## Calculated maximum shift of a host atom, outward shift of the neighbours and defect formation energy for strontium vacancies

Table of maximum shift of a host atom, outward shift of the neighbours and defect formation energy for 12 strontium vacancies. The calculations were done in MACE 0.3.16 with MACE-MPA-0.

| crystal | crystal structure | defect | max. shift of a host atom (Å) | mean outward shift of neighbours (Å) | defect formation energy (eV) |
|---|---|---|---|---|---|
| SrMg2N2 | P4mm | Sr vacancy, cell of 29 atoms | 1.8 | -0.07 | 1.612 |
| Sr2Cd5Pt5 | Amm2 | Sr vacancy, cell of 35 atoms | 0.8 | -0.08 | 2.525 |
| SrSiN2 | P2_1/c | Sr vacancy, cell of 31 atoms | 0.5 | 0.08 | 4.284 |
| Sr2HfSnO6 | C2/m | Sr vacancy, cell of 29 atoms | 0.3 | 0.25 | 7.878 |
| SrCu5 | P6/mmm | Sr vacancy, +3% biaxial strain in the (0001) plane, cell of 35 atoms | 0.2 | -0.03 | 2.435 |
| Sr2SeS | P4/nmm | Sr vacancy (next to 1 S and 5 Se), cell of 31 atoms | 0.2 | 0.06 | 5.479 |
| BaSr2Ti3O9 | P-3m1 | Sr vacancy, cell of 29 atoms | 0.1 | 0.04 | 8.106 |
| SrAg2 | Imma | Sr vacancy, cell of 23 atoms | 0.1 | -0.03 | 1.360 |
| Sr2LiGe3 | Pnnm | Sr vacancy (11-fold site), cell of 47 atoms | 0.1 | -0.06 | 2.308 |
| SrCaTi2O6 | I-42m | Sr vacancy, cell of 39 atoms | 0.1 | 0.07 | 7.532 |
| SrLi4 | P6_3/mmc | Sr vacancy, cell of 29 atoms | 0.1 | 0.00 | 1.353 |
| SrTiO3 | cubic perovskite | Sr vacancy, cell of 39 atoms | 0.1 | 0.08 | 7.685 |

Of all crystals in the table, the Sr vacancy in Sr2HfSnO6 has the largest outward shift of the neighbours (0.25 Å) and the Sr vacancy in Sr2Cd5Pt5 the smallest outward shift of the neighbours (-0.08 Å). Roughly speaking, outward shift of the neighbours follows defect formation energy: a higher defect formation energy mostly goes with a larger outward shift of the neighbours. Not every pair follows it. For the Sr vacancy in Sr2Cd5Pt5 the defect formation energy is 2.525 eV and for the Sr vacancy in SrLi4 it is 1.353 eV, but the outward shift of the neighbours of the Sr vacancy in Sr2Cd5Pt5 (-0.08 Å) is smaller than that of the Sr vacancy in SrLi4 (0.00 Å). Splitting the table: the 4 crystals that contain oxygen average 0.11 Å in outward shift of the neighbours, the rest -0.02 Å.